A table of crystals that contain bismuth with their minimum optical phonon frequency, elastic constant C12 and maximum zone-centre phonon frequency without LO shift

Here are 13 crystals that contain bismuth. For each one the table gives the minimum optical phonon frequency, elastic constant C12 and maximum zone-centre phonon frequency without LO shift. These are calculated values, from SevenNet-0 runs in SevenNet.

```
crystal       structure  min. optical phonon at Γ (cm⁻¹)  C12 (GPa)  max. phonon at Γ, no LO shift (cm⁻¹)
Li2Cu4BiAsO8       P4mm                            82.85         66                                   503
ZnSnBi2O6            R3                            80.33        103                                   584
Ti2RuBiO6            R3                            77.21        110                                   544
Ti3Nb3Bi2           R32                            65.77         96                                   186
Sr2TaBiO6           R-3                            56.35        117                                   727
Sc2PdPtBi2          R3m                            42.91         81                                   169
GaIn2BiS6            R3                            41.97         66                                   294
SrCaCr2Bi4         P4mm                            27.18         37                                   139
Hg2BiI             P3m1                            15.90         24                                    89
LaAg2BiSe2O2       P4mm                            15.20         57                                   400
MgInBi           P4/nmm                            11.01         21                                   162
LaLu2BiO6         P-3m1                           −25.76        125                                   557
Mg3Bi2            Pn-3m                           −50.14         20                                   225
```

Of all the crystals here, Sr2TaBiO6 has the highest maximum zone-centre phonon frequency without LO shift: 727 cm⁻¹. At the other end sits Hg2BiI, with 89 cm⁻¹. Here maximum zone-centre phonon frequency without LO shift and elastic constant C12 mostly rise together. A higher maximum zone-centre phonon frequency without LO shift usually comes with a higher elastic constant C12. Compare LaAg2BiSe2O2 and Ti3Nb3Bi2. LaAg2BiSe2O2 has the higher maximum zone-centre phonon frequency without LO shift, 400 cm⁻¹ against 186 cm⁻¹. But its elastic constant C12, 57 GPa, is lower than the 96 GPa of Ti3Nb3Bi2. Another counter-example is Mg3Bi2 compared with SrCaCr2Bi4. The higher maximum zone-centre phonon frequency without LO shift belongs to Mg3Bi2, with 225 cm⁻¹ against 139 cm⁻¹. Even so, Mg3Bi2 has an elastic constant C12 of 20 GPa, which is lower than the 37 GPa of SrCaCr2Bi4. 6 crystals in the table contain oxygen. Their mean maximum zone-centre phonon frequency without LO shift is 552 cm⁻¹. The rest average 181 cm⁻¹.

Read the minus signs with care. A negative entry here is an imaginary frequency, and it tells us that the structure is unstable as it stands.